Calculated distance to the site's neighbours, change in volume per atom and substitution energy for point defects in crystals that contain phosphorus

The table holds calculated distance to the site's neighbours, change in volume per atom and substitution energy. It covers 6 point defects in crystals that contain phosphorus. The calculations used MACE-MPA-0 in MACE.

| crystal | crystal structure | defect | mean distance to neighbours (Å) | change in volume (%) | substitution energy (eV) |
|---|---|---|---|---|---|
| YP5 | P2_1/m | Hf-doped, cell of 36 atoms | 2.833 | -2.60 | 1.16 |
| ZrOsP | P-62m | Se-doped, cell of 27 atoms | 2.638 | 1.02 | 1.79 |
| Ga3As2P | P3m1 | Ge-doped, +0.5% biaxial strain in the (0001) plane, cell of 24 atoms | 2.451 | 0.64 | 0.96 |
| AlGa2AsP2 | Imm2 | O-doped, cell of 30 atoms | 2.377 | -1.56 | -1.95 |
| LaFe4P12 | Im-3 | S-doped, cell of 34 atoms | 2.318 | 0.00 | 0.23 |
| Al3B2AsP4 | R3m | O-doped, cell of 40 atoms | 2.264 | 1.40 | -3.59 |

The highest substitution energy belongs to Se-doped ZrOsP, at 1.79 eV. The lowest substitution energy belongs to O-doped Al3B2AsP4, at -3.59 eV. The distance to the site's neighbours and the substitution energy tend to rise together. A larger distance to the site's neighbours usually comes with a higher substitution energy. Compare Hf-doped YP5 and Se-doped ZrOsP. The distance to the site's neighbours of Hf-doped YP5 is larger: 2.833 Å against 2.638 Å. But its substitution energy is lower: 1.16 eV against 1.79 eV. Crystals that contain arsenic: 3 entries, mean substitution energy -1.53 eV. All others: mean substitution energy 1.06 eV. We treat neutral defects only. The reference for exchanged atoms is the pure elements.